Crystals of space group P4/mmm: elastic constant C11, Poisson's ratio and maximum zone-centre phonon frequency without LO shift

Below are 10 crystals of space group P4/mmm. For each, elastic constant C11, Poisson's ratio and maximum zone-centre phonon frequency without LO shift were calculated with PET-MAD-S 1.6, using UPET.

<table>
<tr><th>crystal</th><th>C11 (GPa)</th><th>Poisson's ratio</th><th>max. phonon at Γ, no LO shift (cm⁻¹)</th></tr>
<tr><td>Y2Sc5GaN8</td><td>344.3</td><td>0.196</td><td>642.1</td></tr>
<tr><td>ZrHfB2</td><td>277.1</td><td>0.250</td><td>476.5</td></tr>
<tr><td>TaWGe4</td><td>267.7</td><td>0.163</td><td>246.2</td></tr>
<tr><td>Al2CuIr</td><td>258.9</td><td>0.271</td><td>381.2</td></tr>
<tr><td>MgPbS2</td><td>107.5</td><td>0.276</td><td>196.2</td></tr>
<tr><td>GeSnSeS</td><td>92.8</td><td>0.273</td><td>99.3</td></tr>
<tr><td>NaCuICl</td><td>85.7</td><td>0.314</td><td>195.5</td></tr>
<tr><td>LaIn2Sn</td><td>74.2</td><td>0.249</td><td>130.0</td></tr>
<tr><td>HgSnTeS</td><td>62.5</td><td>0.312</td><td>161.5</td></tr>
<tr><td>CsGeI2Cl</td><td>46.1</td><td>0.259</td><td>83.4</td></tr>
</table>

Y2Sc5GaN8 has the highest maximum zone-centre phonon frequency without LO shift in the table, 642.1 cm⁻¹. The lowest maximum zone-centre phonon frequency without LO shift belongs to CsGeI2Cl, with 83.4 cm⁻¹. A higher maximum zone-centre phonon frequency without LO shift mostly goes with a higher elastic constant C11. Compare HgSnTeS and GeSnSeS. For HgSnTeS, the maximum zone-centre phonon frequency without LO shift is 161.5 cm⁻¹, for GeSnSeS it is 99.3 cm⁻¹. So the maximum zone-centre phonon frequency without LO shift of HgSnTeS is higher. But the elastic constant C11 of HgSnTeS, 62.5 GPa, is lower than that of GeSnSeS, 92.8 GPa.